# Table of change in volume per atom, substitution energy and distance to the site's neighbours for antimony-doped crystals

Calculations with PBEsol in VASP 6.6.1 give the change in volume per atom, substitution energy and distance to the site's neighbours of the 13 antimony-doped crystals shown in the table.

| crystal | crystal structure | defect | change in volume (%) | substitution energy (eV) | mean distance to neighbours (Å) |
|---|---|---|---|---|---|
| ZnHgTeS | Pmm2 | Sb-doped, cell of 32 atoms | -0.4 | 1.03 | 2.64 |
| ZnS | R3m | Sb-doped, cell of 30 atoms | 2.9 | 3.19 | 2.54 |
| Si3Sn | R3m | Sb-doped, cell of 28 atoms | 1.9 | 0.45 | 2.71 |
| Ni2SiO4 | spinel | Sb-doped, cell of 28 atoms | 5.4 | 4.94 | 2.00 |
| HgCdTe2 | P-4m2 | Sb-doped, cell of 32 atoms | -0.4 | 1.07 | 2.73 |
| NaPt2Se3 | P6_3mc | Sb-doped, cell of 24 atoms | 0.8 | 1.08 | 2.58 |
| NiO | R-3m | Sb-doped, cell of 28 atoms | 5.0 | 1.31 | 2.26 |
| CdHg4Te5 | R3m | Sb-doped, cell of 30 atoms | -0.4 | 0.77 | 2.72 |
| Si7Ge | P3m1 | Sb-doped, cell of 32 atoms | 1.3 | 0.95 | 2.56 |
| KMgF3 | cubic perovskite | Sb-doped, cell of 40 atoms | 8.1 | 8.80 | 2.23 |
| RuTe2 | Pa-3 | Sb-doped, cell of 24 atoms | 5.4 | 2.49 | 2.93 |
| MgHg2Te2S | P3m1 | Sb-doped, cell of 24 atoms | 3.2 | 2.80 | 2.56 |
| Ti4AlGeC2 | P-6m2 | Sb-doped, cell of 32 atoms | 1.4 | 0.49 | 2.92 |

Among these crystals the distance to the site's neighbours is largest for Sb-doped RuTe2 (2.93 Å) and smallest for Sb-doped Ni2SiO4 (2.00 Å). In most cases the substitution energy is lower where the distance to the site's neighbours is larger. Although the distance to the site's neighbours of Sb-doped RuTe2 is larger than that of Sb-doped Si7Ge (2.93 Å against 2.56 Å), its substitution energy is higher (2.49 eV against 0.95 eV). The distance to the site's neighbours of Sb-doped NiO (2.26 Å) is close to that of Sb-doped KMgF3 (2.23 Å), while the substitution energy is 1.31 eV and 8.80 eV respectively.

The energies refer to neutral defects and to the exchange of atoms with the pure elements.